# Films that contain germanium: minimum direct gap and ionisation energy

For 13 films that contain germanium, the table gives minimum direct gap and ionisation energy. Everything in it was computed with PBEsol in Quantum ESPRESSO.

| crystal | crystal structure | film | minimum direct gap (eV) | ionisation energy (eV) |
|---|---|---|---|---|
| SiGe(010) | Imm2 | 12.9 Å, H-capped | 0.564 | 4.352 |
| Si2Ge2AsN3O2(100) | – | 10 Å, As at the surface | 1.443 | 5.313 |
| Si2GeN4(100) | P2_1/m | 13.5 Å | 1.749 | 6.925 |
| GeSn2Te2Se(11-20) | P3m1 | 6.4 Å | 0.541 | 4.526 |
| GeSnTe2(010) | Cm | 6.4 Å | 0.487 | 4.513 |
| MgGeSe3(11-20) | R3c | 6.6 Å | 1.215 | 5.872 |
| Ca2Ge2Te3Se3(010) | Cm | 4.8 Å | 1.257 | 4.996 |
| MgGe3SnO8(100) | – | 10 Å, Sn at the surface | 3.454 | 6.114 |
| GeSnTeS(11-20) | R3m | 6.2 Å | 0.471 | 4.512 |
| RbGeCl3(100) | P2_1/m | 16.4 Å | 3.702 | 5.837 |
| Si5Ge(11-20) | P3m1 | 7.8 Å, H-capped | 1.114 | 4.676 |
| Y2HfGeO7(010) | Cm | 9.3 Å | 3.749 | 5.781 |
| GeS2(110) | I-42d | 9.8 Å | 1.960 | 6.622 |

Y2HfGeO7(010) has the largest minimum direct gap in the table (3.749 eV), and GeSnTeS(11-20) has the smallest minimum direct gap (0.471 eV). Going up in minimum direct gap, the ionisation energy mostly goes up as well: a larger minimum direct gap tends to come with a higher ionisation energy.

A case that breaks the pattern is Y2HfGeO7(010). Its minimum direct gap is larger than that of Si2GeN4(100) (3.749 eV vs. 1.749 eV), and still its ionisation energy is lower, 5.781 eV against 6.925 eV for Si2GeN4(100). SiGe(010) also goes against the trend when compared with GeSnTe2(010). Its minimum direct gap is larger at 0.564 eV against 0.487 eV, while its ionisation energy is lower at 4.352 eV against 4.513 eV. The mean minimum direct gap is 2.882 eV among the 3 crystals that contain oxygen and 1.306 eV among the remaining ones.